**Computed volume per atom, density of states near the Fermi level and Fermi velocity: crystals that contain tellurium**

We calculated the volume per atom, density of states near the Fermi level and Fermi velocity for 8 crystals that contain tellurium and collected the results in the table below. The method was PBE, and the program was the unnamed code. PBE usually gives volumes slightly larger than measured ones, so the densities came out slightly too low.

```
crystal  structure  volume per atom (Å³)  DOS within 0.2 eV of the Fermi level (states/eV per atom)  mean Fermi velocity (×10⁵ m/s)
CrNiTe2      P-3m1                  20.1                                                        0.7                            3.74
FeCuTeO       P3m1                  17.3                                                        0.8                            2.67
AlAgTe2       R-3m                  25.0                                                        0.4                            5.10
MnPtTe2      P-3m1                  22.3                                                        0.6                            5.61
NiPtTe2      P-3m1                  20.5                                                        0.7                            5.07
PdPtTe2      P-3m1                  22.2                                                        0.5                            5.58
SnTeS          R3m                  28.5                                                        0.6                            5.76
CdHgTeS     P4/mmm                  25.3                                                        0.3                            6.96
```

When we sorted the crystals by Fermi velocity, the volume per atom mostly rose along with it: where the Fermi velocity was higher, the volume per atom was usually larger too. The trend breaks for MnPtTe2 and AlAgTe2. Although the Fermi velocity of MnPtTe2 is higher (5.61 ×10⁵ m/s, compared with 5.10 ×10⁵ m/s for AlAgTe2), the volume per atom of MnPtTe2 is smaller (22.3 Å³, compared with 25.0 Å³). The Fermi velocity was highest for CdHgTeS at 6.96 ×10⁵ m/s and lowest for FeCuTeO at 2.67 ×10⁵ m/s.